Table lists 13 crystals of space group Pmmm with maximum zone-centre phonon frequency without LO shift, formation energy, Young's modulus and minimum optical phonon frequency, calculated with PET-OMat-S in UPET.

| crystal | max. phonon at Γ, no LO shift (cm⁻¹) | formation energy (eV/atom) | Young's modulus (GPa) | min. optical phonon at Γ (cm⁻¹) |
|---|---|---|---|---|
| TiAlCoW | 388.48 | -0.16 | 160.5 | 91.3 |
| Cr3FeC4 | 687.99 | 0.22 | 419.9 | 109.0 |
| Sc2ZrAs2Se2 | 265.52 | -1.25 | 102.7 | 30.7 |
| Cs2Pb2I3Br3 | 109.21 | -1.28 | 18.6 | -32.8 |
| Mn7Co | 267.51 | -0.01 | 185.6 | 60.1 |
| Mn2FeCoNi12 | 281.33 | -0.08 | 234.2 | 148.5 |
| CoNiPd2 | 227.32 | 0.04 | 194.9 | 96.3 |
| Sc4AlInRu2 | 320.00 | -0.56 | 131.7 | 76.9 |
| Mn2AlGa | 319.14 | -0.23 | 196.4 | 158.5 |
| FeCoNi2 | 271.94 | -0.04 | 222.6 | 138.4 |
| Ni3Pt3Si2 | 324.68 | -0.41 | 222.4 | 35.8 |
| Fe2Co3Ni2Pt | 258.06 | -0.09 | 233.3 | 114.2 |
| MnFe2Co3Ni2 | 285.37 | 0.01 | 200.8 | 147.1 |

The highest Young's modulus belongs to Cr3FeC4 (419.9 GPa) and the lowest to Cs2Pb2I3Br3 (18.6 GPa). Where the minimum optical phonon frequency is higher, the Young's modulus is mostly higher too. Mn2AlGa vs Cr3FeC4: the minimum optical phonon frequency of Mn2AlGa is higher (158.5 cm⁻¹ vs 109.0 cm⁻¹), its Young's modulus lower (196.4 GPa vs 419.9 GPa). Contrary to the trend. TiAlCoW and Ni3Pt3Si2 also go against the trend: TiAlCoW has the higher minimum optical phonon frequency (91.3 cm⁻¹ vs. 35.8 cm⁻¹), but its Young's modulus is lower (160.5 GPa vs. 222.4 GPa). 5 crystals contain iron. Their mean Young's modulus is 262.2 GPa, against 151.6 GPa for the rest. Convention for the table: imaginary phonon frequencies are given with a negative sign. Their presence indicates that the structure is not stable in this form.